**Formation energy and volume per atom of crystals that contain cobalt**

This table covers 10 crystals that contain cobalt. Their formation energy and volume per atom were calculated in VASP at the PBEsol level.

| crystal | structure | formation energy (eV/atom) | volume per atom (Å³) |
|---|---|---|---|
| CeCoSi | P4/nmm | -0.67 | 17.390 |
| KZn9Co2 | P6/mmm | 0.10 | 16.960 |
| MgCo | WC type | 0.35 | 13.880 |
| Ti2CoCu | P4mm | -0.14 | 13.288 |
| CoNi2Pt3 | P4/mmm | -0.09 | 12.863 |
| Mg5Co9P7 | P-6 | -0.66 | 12.169 |
| TaCo4Mo | P-6m2 | -0.15 | 11.865 |
| Co5Ir3 | Cmm2 | 0.05 | 11.837 |
| Co4NiCu2Ir | P2/m | 0.14 | 11.240 |
| NbCo10Mo | R-3 | 0.02 | 11.115 |

Of all entries, MgCo has the highest formation energy, at 0.35 eV/atom, and CeCoSi the lowest, at -0.67 eV/atom. Within this set, formation energy and volume per atom appear unrelated.